The table lists the maximum atomic spin moment and volume per atom of 16 crystals of space group Pmmm, as calculated with PBE+U in VASP. Mean atomic masses are taken from the formulas and are not results of the calculations.

| crystal | max. spin moment of an atom (μB) | volume per atom (Å³) | mean atomic mass (u) |
|---|---|---|---|
| Gd3Tl10Fe | 7.09 | 27.9 | 183.7 |
| LaGdCo10 | 7.05 | 14.2 | 73.8 |
| Gd2Al5Ag5 | 6.93 | 19.4 | 82.4 |
| Gd3Pd4As4 | 6.92 | 20.1 | 108.8 |
| Eu3Zn10Rh | 6.76 | 21.5 | 86.6 |
| Eu3Pd4As4 | 6.72 | 21.8 | 107.4 |
| Eu2Zn5Ni5 | 6.72 | 16.1 | 77.0 |
| Sr2LaMn3O7 | 4.29 | 14.5 | 45.5 |
| Sr3Mn4CdO8 | 4.29 | 14.3 | 45.2 |
| Ca2LaMn3O7 | 4.23 | 13.9 | 38.1 |
| Sr3CaFe4O8 | 3.70 | 14.0 | 40.9 |
| CsSc2VF10 | 1.89 | 15.2 | 33.1 |
| Ba2LaNi3O7 | 1.69 | 14.2 | 54.0 |
| Ba2YNi3O7 | 1.69 | 13.6 | 50.1 |
| Ba3CaV4O12 | 1.20 | 12.4 | 42.4 |
| Ba3SrV4O12 | 1.19 | 12.5 | 44.8 |

- When the crystals are compared by volume per atom, those with the larger values are mostly found to have a larger maximum atomic spin moment too.
- An exception is found for Eu3Pd4As4 and LaGdCo10: the volume per atom of Eu3Pd4As4 is larger (21.8 Å³ against 14.2 Å³), yet its maximum atomic spin moment is smaller (6.72 μB against 7.05 μB).
- For Gd3Tl10Fe, a maximum atomic spin moment of 7.09 μB is calculated, which is the largest in the table. The smallest maximum atomic spin moment is that of Ba3SrV4O12, 1.19 μB.
- The mean maximum atomic spin moment is 1.44 μB for the 4 crystals that contain barium and 5.55 μB for all others.